## Crystals of space group R-3m that contain tellurium, calculated density, minimum direct gap and lattice parameter a

Listed: density, minimum direct gap and lattice parameter a of 8 crystals of space group R-3m that contain tellurium. All values were calculated with PBEsol in CP2K.

```
crystal    density (g/cm³)  minimum direct gap (eV)   a (Å)
Pb2TeSe                8.1                    0.191  4.4883
TlBiTe2                8.1                    0.214  4.5346
Pb5Te3Se2              8.0                    0.411  4.5213
Pb2TeS                 7.8                    0.357  4.4310
SnPbTe2                7.2                    0.226  4.5609
LaCuTe2                6.7                    1.034  4.4212
GeSnTe2                6.3                    0.244  4.3699
Ge5Te3Se2              6.1                    0.193  4.1262
```

Where the lattice parameter a is larger, the density is mostly higher too. SnPbTe2 and Pb2TeSe run against this. SnPbTe2 has the larger lattice parameter a (4.5609 Å against 4.4883 Å), but its density, 7.2 g/cm³, is lower than the 8.1 g/cm³ of Pb2TeSe. The lattice parameter a of SnPbTe2, 4.5609 Å, is the largest lattice parameter a in the table. At the other end stands Ge5Te3Se2 with 4.1262 Å. A mean lattice parameter a of 4.5004 Å is found for the 4 crystals that contain lead, against 4.3630 Å for the rest.